# Crystals that contain mercury: Debye temperature, Young's modulus and density

All entries are calculated values: the Debye temperature, Young's modulus and density of 15 crystals that contain mercury, computed with PET-OMat-S+D3(BJ) using UPET.

| crystal | structure | elastic Debye temperature (K) | Young's modulus (GPa) | density (g/cm³) |
|---|---|---|---|---|
| TlAgHg2Te4 | I-42m | 134 | 33.9 | 7.26 |
| ZnHg2Te3 | I-4m2 | 150 | 39.8 | 7.19 |
| CdHg5S6 | P31m | 168 | 42.1 | 7.00 |
| HgCdSe2 | P3m1 | 153 | 36.4 | 6.71 |
| Zn2Hg2TeSe2S | P3m1 | 176 | 44.4 | 6.70 |
| Cd3Hg3Te4S2 | Pm | 147 | 34.5 | 6.61 |
| ZnCdHgSe3 | P3m1 | 181 | 45.0 | 6.33 |
| MgCd6Hg5Te6S6 | P31m | 154 | 34.4 | 6.17 |
| Zn3HgSe4 | P3m1 | 219 | 58.3 | 6.09 |
| MgZn3Hg2Se6 | P31m | 203 | 51.1 | 5.98 |
| Zn3Cd8HgSe10S2 | P1 | 193 | 44.8 | 5.60 |
| Mg2Cd2HgTe2Se3 | P1 | 168 | 35.2 | 5.32 |
| Zn3HgS4 | P3m1 | 277 | 72.4 | 5.20 |
| ZnBeCdHgS4 | Cm | 254 | 60.6 | 5.17 |
| Mg3Zn3Hg2Se4S4 | P1 | 232 | 52.1 | 4.89 |

- A higher Debye temperature is, for most entries, accompanied by a higher Young's modulus.
- MgCd6Hg5Te6S6 and ZnHg2Te3 run counter to this tendency. With 154 K, MgCd6Hg5Te6S6 has a higher Debye temperature than ZnHg2Te3 with 150 K, but a lower Young's modulus: 34.4 GPa compared with 39.8 GPa.
- Averaged over the 9 crystals that contain zinc, the Young's modulus is 52.1 GPa. For the remaining crystals the mean is 36.1 GPa.
- With 72.4 GPa, Zn3HgS4 has the highest Young's modulus of all entries, whereas the Young's modulus of TlAgHg2Te4, 33.9 GPa, is the lowest.